# Summary of band gaps for crystals of space group R3

This table holds calculated band gaps for 7 crystals of space group R3, obtained with rev-vdW-DF2 in VASP. Before these calculations, the crystal structures were relaxed with r2SCAN+D3(BJ). Unlike the other columns, the mean atomic mass was fixed by the formula alone.

| crystal | mean atomic mass (u) | band gap (eV) |
|---|---|---|
| Hf3SeS5 | 86.1 | 0.92 |
| Cd2AsPSe6 | 80.5 | 0.94 |
| Sn3SeS5 | 66.2 | 1.20 |
| Nb3SeS5 | 57.6 | 0.00 |
| Zr3SeS5 | 57.0 | 0.75 |
| ZrHfTiS6 | 56.7 | 0.49 |
| Ti3SeS5 | 42.5 | 0.00 |

Where the mean atomic mass was higher, the band gap was usually larger too. Hf3SeS5 and Sn3SeS5 went against this. Hf3SeS5 had the higher mean atomic mass, 86.1 u against 66.2 u, but its band gap, 0.92 eV, was smaller than the 1.20 eV of Sn3SeS5. Although Nb3SeS5 and Zr3SeS5 were nearly equal in mean atomic mass (57.6 u, 57.0 u), the band gap was 0.00 eV for Nb3SeS5 and 0.75 eV for Zr3SeS5.